Distance to the site's neighbours and change in volume per atom, calculated with PET-OMat-S in UPET, for 8 point defects in crystals that contain oxygen. Values are below.

| crystal | crystal structure | defect | mean distance to neighbours (Å) | change in volume (%) |
|---|---|---|---|---|
| CaTiGeO5 | C2/c | P-doped, cell of 32 atoms | 2.1916 | 4.16 |
| Si3SnO8 | P2/m | Sb-doped, cell of 48 atoms | 1.9880 | 2.50 |
| TiGe3O8 | C2/m | 12.5% N | 1.9658 | 1.49 |
| PbTiO3 | P4mm | 8.33% N, +0.5% biaxial strain in the (001) plane | 1.7975 | 0.91 |
| BaMoO4 | I4_1/a | Ti-doped, cell of 24 atoms | 1.8292 | 0.26 |
| La2AlGaO6 | I4/m | Zr-doped, cell of 40 atoms | 2.6197 | -1.38 |
| MnNiHO3 | Cmc2_1 | Al-doped, cell of 24 atoms | 1.8947 | -1.78 |
| MgZn2CdO4 | Pm | Cu-doped, cell of 32 atoms | 2.0019 | -2.35 |

Sorting by distance to the site's neighbours says little about change in volume per atom here. Close in distance to the site's neighbours, not in change in volume per atom. Sb-doped Si3SnO8: 1.9880 Å and 2.50 %. Cu-doped MgZn2CdO4: 2.0019 Å and -2.35 %. P-doped CaTiGeO5 has the largest change in volume per atom in the table, 4.16 %. Cu-doped MgZn2CdO4 has the smallest, -2.35 %.